# Computed density of states near the Fermi level and maximum atomic spin moment of selected point defects in crystals that contain nickel

Listed below are the density of states near the Fermi level and maximum atomic spin moment of 7 point defects in crystals that contain nickel. All values were obtained from optB88-vdW calculations in VASP. Atomic positions and cell parameters were taken from earlier relaxations with r2SCAN.

\begin{tabular}{lrrrr}
\hline
crystal & crystal structure & defect & DOS within 0.4 eV of the Fermi level (states/eV per atom) & max. spin moment of an atom (μB) \\
\hline
Al4CoNi3 & P4/mmm & Au-doped, cell of 64 atoms & 0.5 & 0.53 \\
MnZnNi6 & P4/mmm & Ni vacancy (site 2 of 2), cell of 31 atoms & 1.2 & 3.22 \\
Ni4PdPt2 & R3m & 25\% Al & 1.3 & 0.66 \\
Ni & fcc & Cr-doped, cell of 27 atoms & 1.6 & 1.22 \\
CaNi3O4 & Pm-3n & Ni vacancy, cell of 31 atoms & 0.5 & 0.27 \\
CoNiB & Ima2 & 25\% Mn & 0.9 & 2.65 \\
Al2NiO4 & spinel & Zn-doped, cell of 56 atoms & 0.3 & 1.66 \\
\hline
\end{tabular}

In this set of crystals, the maximum atomic spin moment does not follow the density of states near the Fermi level in any clear way. The density of states near the Fermi level ranges from 0.3 states/eV per atom for Zn-doped Al2NiO4 to 1.6 states/eV per atom for Cr-doped Ni.